**Computed densities of states near the Fermi level of crystals of space group I4/mmm**

Calculated with LDA in FLEUR, the densities of states near the Fermi level of 15 crystals of space group I4/mmm are collected in the table below. Before these calculations, all structures were relaxed with r2SCAN. The column for mean atomic mass is derived from the formula alone.

| crystal | DOS within 0.2 eV of the Fermi level (states/eV per atom) | mean atomic mass (u) |
|---|---|---|
| AlAu2 | 0.234 | 140 |
| TaNb2W5 | 0.456 | 161 |
| CuPt3 | 1.263 | 162 |
| GaAu2 | 0.319 | 155 |
| AlHg2 | 0.367 | 143 |
| Pd2W | 0.709 | 132 |
| Al3W2 | 0.483 | 90 |
| InCuAg2 | 0.309 | 99 |
| Hf2Ta3C5 | 0.290 | 96 |
| LuNi2Ge2 | 0.640 | 88 |
| Ti2TaW5 | 1.056 | 149 |
| Rh2IrSn | 1.210 | 129 |
| InAu2 | 0.334 | 170 |
| SrCu2Ge2 | 0.321 | 72 |
| Zr2Sb | 0.743 | 101 |

No clear relation between density of states near the Fermi level and mean atomic mass can be seen in this table. GaAu2 and SrCu2Ge2 have nearly the same density of states near the Fermi level (0.319 states/eV per atom and 0.321 states/eV per atom) but clearly different mean atomic mass, 155 u against 72 u. Averaged over the 3 crystals that contain gold, the density of states near the Fermi level is 0.296 states/eV per atom. For the rest it is 0.654 states/eV per atom. Density of states near the Fermi level rises at each step along AlAu2 0.234 states/eV per atom, GaAu2 0.319 states/eV per atom, InAu2 0.334 states/eV per atom, where one element moves down its group.